The table below lists the formation energy, mean nearest-neighbour distance and density of 14 crystals of space group Imm2 that contain antimony, calculated with PBE in VASP. The mean atomic mass column needs no calculation of the crystal. The formula fixes it.

| crystal | formation energy (eV/atom) | mean atomic mass (u) | mean nearest-neighbour distance (Å) | density (g/cm³) |
|---|---|---|---|---|
| B5Sb3N2 | 0.52 | 45 | 1.834 | 5.83 |
| Li4NbBi2SbO12 | −1.48 | 43 | 1.944 | 4.56 |
| InB2Sb3 | 0.38 | 84 | 2.392 | 5.98 |
| Ga7Sb4P3 | −0.20 | 76 | 2.536 | 4.91 |
| In5SbP4 | −0.19 | 82 | 2.606 | 4.83 |
| In3SbP2 | −0.17 | 88 | 2.625 | 4.96 |
| Al2Ga3Sb5 | −0.16 | 87 | 2.692 | 4.81 |
| Ga2In3Sb3As2 | −0.16 | 100 | 2.701 | 5.33 |
| In3Sb2As | −0.15 | 110 | 2.749 | 5.38 |
| Na2Sb2SeS3 | −0.62 | 58 | 2.762 | 4.13 |
| Al4W4BiSb3 | 0.21 | 118 | 2.786 | 11.04 |
| GeSb2Te3Se | −0.06 | 111 | 2.800 | 5.67 |
| TaNbSb2 | −0.05 | 129 | 2.803 | 10.03 |
| Rb2La2Sb2O | −1.18 | 101 | 2.855 | 5.07 |

Al4W4BiSb3 has the highest density, 11.04 g/cm³, and Na2Sb2SeS3 the lowest, 4.13 g/cm³. Compare the formation energy and density columns: a higher formation energy tends to go with a higher density. Rb2La2Sb2O and Al2Ga3Sb5 break the rule: Al2Ga3Sb5 has a higher formation energy (−0.16 eV/atom against −1.18 eV/atom) and still a lower density (4.81 g/cm³ against 5.07 g/cm³). Keep in mind that PBE tends to give slightly too large volumes, and therefore slightly too low densities. Calculations like these do not tell us whether all of these crystals can be made. Some of them exist only on paper.